**Results for formation energy, mean nearest-neighbour distance and density of crystals that contain hafnium**

Calculated values of the formation energy, mean nearest-neighbour distance and density are given below for 17 crystals that contain hafnium. They were obtained with PBE, using VASP 6.6.1. The mean atomic mass is included for comparison. It is obtained from the formula rather than from the calculations. Compared with measurement, PBE usually yields slightly larger volumes and therefore slightly lower densities.

| crystal | mean atomic mass (u) | formation energy (eV/atom) | mean nearest-neighbour distance (Å) | density (g/cm³) |
|---|---|---|---|---|
| Ba2ZrHfTe6 (P-3m1) | 131 | -1.1545 | 3.092 | 6.2 |
| Sr4Hf4Pb4BiAs (P1) | 156 | -0.3245 | 2.938 | 8.7 |
| ScHf3Al12 (P4mm) | 57 | -0.4067 | 2.837 | 5.4 |
| Hf5Si3 (P6_3/mcm) | 122 | -0.7425 | 2.718 | 10.9 |
| HfV3Si4 (Pm) | 55 | -0.4601 | 2.465 | 6.4 |
| HfSi2Ge3 (P3m1) | 75 | 0.2253 | 2.461 | 5.2 |
| ZrHf6C7 (R-3m) | 89 | -0.9999 | 2.326 | 11.7 |
| Zr3HfC3N (Amm2) | 63 | -1.1908 | 2.325 | 8.2 |
| ZrHfNi6B (P4mm) | 70 | -0.4690 | 2.307 | 9.4 |
| Ba4ZrHf2TiO12 (I4mm) | 62 | -3.2781 | 2.221 | 7.1 |
| Hf2Nb3CN4 (Immm) | 70 | -1.2062 | 2.221 | 10.3 |
| HfTaNbN3 (I4mm) | 82 | -1.2256 | 2.187 | 12.3 |
| HfTiO4 (P4/mmm) | 48 | -3.0943 | 2.136 | 7.9 |
| Hf2Al3C2N3 (Imm2) | 50 | -0.8901 | 2.127 | 8.0 |
| HfSn3O8 (R-3m) | 55 | -1.8636 | 2.124 | 5.9 |
| HfNF (P-1) | 70 | -2.4896 | 2.069 | 8.5 |
| HfW3O8 (Immm) | 72 | -2.2107 | 2.011 | 10.1 |

The formation energy ranges from -3.2781 eV/atom for Ba4ZrHf2TiO12 to 0.2253 eV/atom for HfSi2Ge3. The mean nearest-neighbour distance and the formation energy are broadly related in the same sense, a larger mean nearest-neighbour distance usually going with a higher formation energy. An exception is provided by Ba2ZrHfTe6 and HfSi2Ge3. The mean nearest-neighbour distance is larger for Ba2ZrHfTe6, at 3.092 Å compared with 2.461 Å, yet the formation energy of Ba2ZrHfTe6 is lower, at -1.1545 eV/atom compared with 0.2253 eV/atom. Of the crystals listed, 4 contain oxygen. Their mean formation energy is -2.6117 eV/atom, against -0.8719 eV/atom for the others. Although Ba4ZrHf2TiO12 and HfTaNbN3 hardly differ in the mean nearest-neighbour distance, at 2.221 Å and 2.187 Å, a clear difference is seen in the formation energy, at -3.2781 eV/atom and -1.2256 eV/atom.